# Poisson's ratio, Debye temperature and bulk modulus: crystals of space group P4/mmm

Below are 11 crystals of space group P4/mmm, each with its Poisson's ratio, Debye temperature and bulk modulus as calculated with PBE in CP2K.

| crystal | Poisson's ratio | elastic Debye temperature (K) | bulk modulus (GPa) |
|---|---|---|---|
| HfTiCN | 0.1949 | 672 | 258.1 |
| ScHfN2 | 0.1989 | 650 | 240.4 |
| Na2BrCl | 0.2399 | 251 | 20.8 |
| LiInS | 0.2507 | 254 | 29.8 |
| FeRu | 0.2589 | 570 | 291.8 |
| TiSnPb2O6 | 0.2708 | 434 | 151.4 |
| MnPd | 0.3341 | 323 | 135.3 |
| LaSc2S4Cl | 0.3703 | 261 | 56.7 |
| LaSc2S4I | 0.3707 | 227 | 51.6 |
| LaSc2S4Br | 0.3714 | 243 | 54.4 |
| Pt2SiGe | 0.4502 | 153 | 161.6 |

Crystals with a higher Poisson's ratio mostly have a lower Debye temperature. Compare TiSnPb2O6 and Na2BrCl. The Poisson's ratio of TiSnPb2O6 is higher, 0.2708 against 0.2399, but its Debye temperature is higher: 434 K against 251 K. MnPd against LiInS is another exception. MnPd has the higher Poisson's ratio, 0.3341 against 0.2507, yet its Debye temperature is higher: 323 K against 254 K. The Debye temperature ranges from 153 K for Pt2SiGe up to 672 K for HfTiCN.